I calculated the mean nearest-neighbour distance and surface energy of 8 films with (110) faces that contain aluminium with MACE-MPA-0, using MACE 0.3.16, and the table lists the results.

| crystal | crystal structure | film | mean nearest-neighbour distance (Å) | surface energy (J/m²) |
|---|---|---|---|---|
| TiAl(110) | Pmmm | 7.1 Å | 2.77 | 1.30 |
| Ti2TaAl3(110) | Pmmm | 9.2 Å | 2.76 | 1.68 |
| ScTaAlGa(110) | Pmm2 | 9.4 Å | 2.74 | 1.41 |
| AlSb(110) | zinc blende | 4.4 Å | 2.65 | 0.46 |
| AlPd(110) | P2_13 | 13.7 Å | 2.56 | 1.58 |
| ZnAlPd(110) | half-Heusler | 10.4 Å | 2.53 | 0.88 |
| Mn3Al(110) | Fm-3m | 4.0 Å | 2.41 | 1.88 |
| AlCoNi(110) | half-Heusler | 7.8 Å | 2.34 | 1.45 |

No crystal here exceeds the surface energy of Mn3Al(110), which is 1.88 J/m², and none falls below that of AlSb(110), which is 0.46 J/m². Sorting the crystals by mean nearest-neighbour distance brings no clear order into their surface energy.